# Calculated mean nearest-neighbour distance, electron affinity and band gap for films that contain arsenic

For 10 films that contain arsenic, the table gives the mean nearest-neighbour distance, electron affinity and band gap as calculated with r2SCAN in the unnamed plane-wave code.

```
crystal          crystal structure    film  mean nearest-neighbour distance (Å)  electron affinity (eV)  band gap (eV)
Al6SbAs3P2(010)                 Cm  18.2 Å                                 2.41                     3.7          1.674
Ga2SbAs(11-20)                P3m1   8.4 Å                                 2.48                     3.8          1.334
Ga2InAs3(100)                I-4m2  10.4 Å                                 2.48                     4.0          1.076
Al3SbAs2(11-20)               P3m1  10.3 Å                                 2.47                     4.4          0.911
In2SbAs(110)                 I-42d  13.4 Å                                 2.68                     4.1          0.824
AlGaIn4As6(010)                 Cm   6.3 Å                                 2.54                     4.3          0.767
In5Sb2AsP2(010)                 Cm   6.5 Å                                 2.62                     4.4          0.669
BAs(110)               zinc blende  10.2 Å                                 2.04                     4.7          0.651
GaInAs2(11-20)                 R3m   6.2 Å                                 2.49                     4.6          0.633
FeAsSe(001)                 P2_1/c  10.8 Å                                 2.29                     5.0          0.156
```

At the top of the range of band gap is Al6SbAs3P2(010) with 1.674 eV. At the bottom is FeAsSe(001) with 0.156 eV. A larger electron affinity mostly goes with a smaller band gap in this table. Compare Al3SbAs2(11-20) with AlGaIn4As6(010). The electron affinity of Al3SbAs2(11-20) is larger (4.4 eV against 4.3 eV), while its band gap is larger (0.911 eV against 0.767 eV).